For 16 crystals of three elements, the table gives density, mean nearest-neighbour distance and isotopically pure lattice thermal conductivity at 300 K as calculated with PET-OMAD-S in UPET. The mean atomic mass needs no calculation of the crystal, since the formula fixes it.

```json
[
  {"crystal": "Al2InAs3 (I-4m2)", "density (g/cm³)": 4.44, "mean nearest-neighbour distance (Å)": 2.493, "lattice thermal conductivity at 300 K, single isotopes (W/(m K))": 16.58, "mean atomic mass (u)": 65.6},
  {"crystal": "ScAlN2 (Pmmn)", "density (g/cm³)": 4.24, "mean nearest-neighbour distance (Å)": 2.072, "lattice thermal conductivity at 300 K, single isotopes (W/(m K))": 13.91, "mean atomic mass (u)": 25.0},
  {"crystal": "GaIn3P4 (P-43m)", "density (g/cm³)": 4.65, "mean nearest-neighbour distance (Å)": 2.444, "lattice thermal conductivity at 300 K, single isotopes (W/(m K))": 42.37, "mean atomic mass (u)": 67.3},
  {"crystal": "B4Sb3As (I-42m)", "density (g/cm³)": 6.02, "mean nearest-neighbour distance (Å)": 2.155, "lattice thermal conductivity at 300 K, single isotopes (W/(m K))": 125.26, "mean atomic mass (u)": 60.4},
  {"crystal": "CdHgS2 (P3m1)", "density (g/cm³)": 6.26, "mean nearest-neighbour distance (Å)": 2.530, "lattice thermal conductivity at 300 K, single isotopes (W/(m K))": 2.21, "mean atomic mass (u)": 94.3},
  {"crystal": "YScN2 (Pmmn)", "density (g/cm³)": 5.28, "mean nearest-neighbour distance (Å)": 2.285, "lattice thermal conductivity at 300 K, single isotopes (W/(m K))": 9.96, "mean atomic mass (u)": 40.5},
  {"crystal": "Zr2SN2 (P-3m1)", "density (g/cm³)": 5.67, "mean nearest-neighbour distance (Å)": 2.256, "lattice thermal conductivity at 300 K, single isotopes (W/(m K))": 19.88, "mean atomic mass (u)": 48.5},
  {"crystal": "CaSb2O6 (P-31m)", "density (g/cm³)": 5.22, "mean nearest-neighbour distance (Å)": 2.050, "lattice thermal conductivity at 300 K, single isotopes (W/(m K))": 10.47, "mean atomic mass (u)": 42.2},
  {"crystal": "AlIn2N3 (I-4m2)", "density (g/cm³)": 6.05, "mean nearest-neighbour distance (Å)": 2.038, "lattice thermal conductivity at 300 K, single isotopes (W/(m K))": 70.27, "mean atomic mass (u)": 49.8},
  {"crystal": "Al2InN3 (I-4m2)", "density (g/cm³)": 4.86, "mean nearest-neighbour distance (Å)": 1.948, "lattice thermal conductivity at 300 K, single isotopes (W/(m K))": 84.84, "mean atomic mass (u)": 35.1},
  {"crystal": "Al2GaN3 (P4/nmm)", "density (g/cm³)": 5.28, "mean nearest-neighbour distance (Å)": 2.022, "lattice thermal conductivity at 300 K, single isotopes (W/(m K))": 19.39, "mean atomic mass (u)": 27.6},
  {"crystal": "ZnBeSe2 (P-4m2)", "density (g/cm³)": 4.94, "mean nearest-neighbour distance (Å)": 2.294, "lattice thermal conductivity at 300 K, single isotopes (W/(m K))": 26.15, "mean atomic mass (u)": 58.1},
  {"crystal": "ScInN2 (Pmmn)", "density (g/cm³)": 6.58, "mean nearest-neighbour distance (Å)": 2.238, "lattice thermal conductivity at 300 K, single isotopes (W/(m K))": 10.16, "mean atomic mass (u)": 46.9},
  {"crystal": "Li2MoO4 (spinel)", "density (g/cm³)": 3.91, "mean nearest-neighbour distance (Å)": 1.875, "lattice thermal conductivity at 300 K, single isotopes (W/(m K))": 1.88, "mean atomic mass (u)": 24.8},
  {"crystal": "AlGa3P4 (I-42m)", "density (g/cm³)": 3.70, "mean nearest-neighbour distance (Å)": 2.357, "lattice thermal conductivity at 300 K, single isotopes (W/(m K))": 51.05, "mean atomic mass (u)": 45.0},
  {"crystal": "ScAlN2 (R-3m)", "density (g/cm³)": 4.26, "mean nearest-neighbour distance (Å)": 2.110, "lattice thermal conductivity at 300 K, single isotopes (W/(m K))": 23.95, "mean atomic mass (u)": 25.0}
]
```

Here, knowing the isotopically pure lattice thermal conductivity at 300 K of a crystal says little about its mean atomic mass. Looking at the isotopically pure lattice thermal conductivity at 300 K alone, the range runs from 1.88 W/(m K) for Li2MoO4 to 125.26 W/(m K) for B4Sb3As.